For 8 crystals of four elements, the net spin moment per atom and band gap on the k-point mesh were determined by calculation. The method was r2SCAN and the code was VASP. The geometries used here were obtained from earlier relaxations with PBE+U. A gap below 0.1 eV counts as zero. The column for mean atomic mass is taken from the formula and is not a result of the calculations.

<table>
<tr><th>crystal</th><th>net moment per atom (μB)</th><th>gap on the k-point mesh (eV)</th><th>mean atomic mass (u)</th></tr>
<tr><td>Li5Cr4CoO10 (R-3m)</td><td>0.6</td><td>1.59</td><td>23.1</td></tr>
<tr><td>Rb2MgFe3F12 (C2/m)</td><td>0.2</td><td>0.00</td><td>32.8</td></tr>
<tr><td>V2MnCdO6 (Pc)</td><td>0.0</td><td>0.26</td><td>36.5</td></tr>
<tr><td>Mn2CoCu3O6 (C2/m)</td><td>0.8</td><td>0.00</td><td>38.0</td></tr>
<tr><td>Cs2NaCrF6 (R-3m)</td><td>0.3</td><td>3.29</td><td>45.5</td></tr>
<tr><td>Cs4NiCuF8 (P4/mmm)</td><td>0.2</td><td>0.17</td><td>57.6</td></tr>
<tr><td>Cs2RbFeO3 (P2_13)</td><td>0.0</td><td>0.73</td><td>65.0</td></tr>
<tr><td>Tl2CoAgF6 (C2/m)</td><td>0.3</td><td>0.00</td><td>69.0</td></tr>
</table>

Within this set, the mean atomic mass shows no evident dependence on the net spin moment per atom. Averaged over the 3 crystals that contain cobalt, the net spin moment per atom is 0.6 μB. For the other crystals the mean is 0.1 μB.